## Calculated work function and density of states near the Fermi level for films with (110) faces

This memo reports work function and density of states near the Fermi level for 15 films with (110) faces. All values come from PBE calculations in Quantum ESPRESSO. These calculations use structures previously relaxed with PBEsol.

| crystal | crystal structure | film | work function (eV) | DOS within 0.2 eV of the Fermi level (states/eV per atom) |
|---|---|---|---|---|
| CoNiRu2(110) | Pmmm | 6.3 Å | 5.0 | 1.259 |
| Al2NiRu(110) | P4/mmm | 12.6 Å | 4.8 | 0.473 |
| AlPd(110) | – | 9 Å, Al at the surface | 4.7 | 0.393 |
| AlSb(110) | Cmcm | 16.7 Å | 4.6 | 0.403 |
| Ni(110) | fcc | 7.3 Å | 4.5 | 1.742 |
| AlCu(110) | P4/mmm | 18.0 Å | 4.5 | 0.339 |
| Co(110) | – | 9 Å, Co at the surface | 4.4 | 1.107 |
| TiW4(110) | C2/m | 8.4 Å | 4.4 | 0.835 |
| Ni4Au2SnBi(110) | – | 9 Å, Bi at the surface | 4.4 | 0.622 |
| Ti2HgSn(110) | – | 7 Å, Hg at the surface | 4.2 | 1.316 |
| Ta2VC3(110) | I4/mmm | 8.7 Å | 3.7 | 0.470 |
| Li5Mg2(110) | – | 11 Å, Mg at the surface | 3.5 | 0.540 |
| Ti(110) | fcc | 14.3 Å | 3.4 | 1.581 |
| ScS(110) | rock salt | 10.9 Å | 3.0 | 0.478 |
| ZrN(110) | rock salt | 9.6 Å | 2.8 | 0.352 |

The table shows no clear relation between the density of states near the Fermi level and the work function. Crystals that contain titanium, 3 in all, average 1.244 states/eV per atom in density of states near the Fermi level, against 0.681 states/eV per atom for the remainder.